# Band gap, ionisation energy and electron affinity across films that contain sulfur, as calculated

CP2K 2026.2 calculations at the LDA level supplied the band gap, ionisation energy and electron affinity of the 11 films that contain sulfur collected here. The atomic positions and cell shapes were taken from PBEsol relaxations done beforehand.

| crystal | crystal structure | film | band gap (eV) | ionisation energy (eV) | electron affinity (eV) |
|---|---|---|---|---|---|
| Zn4SeS3(010) | Cm | 3.8 Å | 3.1 | 6.26 | 3.17 |
| Zn3Cd2Se2S3(11-20) | R3m | 4.0 Å | 2.5 | 6.11 | 3.65 |
| MgCdSeS(11-20) | R3m | 8.3 Å | 2.0 | 6.18 | 4.16 |
| Al2CS(11-20) | R3m | 3.4 Å | 1.9 | 4.83 | 2.94 |
| Zn5Te3S2(11-20) | R3m | 6.1 Å | 1.7 | 5.57 | 3.85 |
| InTlS2(11-20) | R-3m | 3.8 Å | 1.5 | 5.94 | 4.44 |
| Zn3Hg2S5(11-20) | – | 8 Å, S at the surface | 1.5 | 5.95 | 4.48 |
| Cs2S3(100) | Cmc2_1 | 15.1 Å | 1.2 | 4.29 | 3.04 |
| Pb5Te2S3(11-20) | R-3m | 8.6 Å | 1.0 | 4.92 | 3.92 |
| Hg5Se2S3(11-20) | R3m | 8.5 Å | 0.8 | 5.56 | 4.79 |
| Ge5Te4S(010) | Cm | 8.2 Å | 0.7 | 4.86 | 4.21 |

Of all the crystals listed, Zn4SeS3(010) has the highest ionisation energy (6.26 eV) and Cs2S3(100) the lowest ionisation energy (4.29 eV). Crystals with a higher ionisation energy tend to have a larger band gap as well. The rule does not hold for every pair. Hg5Se2S3(11-20) has a higher ionisation energy than Al2CS(11-20) (5.56 eV against 4.83 eV), yet a smaller band gap (0.8 eV against 1.9 eV). Ge5Te4S(010) and Cs2S3(100) break the pattern as well. At 4.86 eV, Ge5Te4S(010) has the higher ionisation energy of the two, compared with 4.29 eV for Cs2S3(100), and its band gap is nevertheless smaller, at 0.7 eV against 1.2 eV. The ionisation energy of Al2CS(11-20) is 4.83 eV, almost that of Ge5Te4S(010), 4.86 eV. Their band gaps, 1.9 eV and 0.7 eV, are clearly apart. Averaged over the 4 crystals that contain selenium, the ionisation energy comes to 6.03 eV. For the others it is 5.19 eV.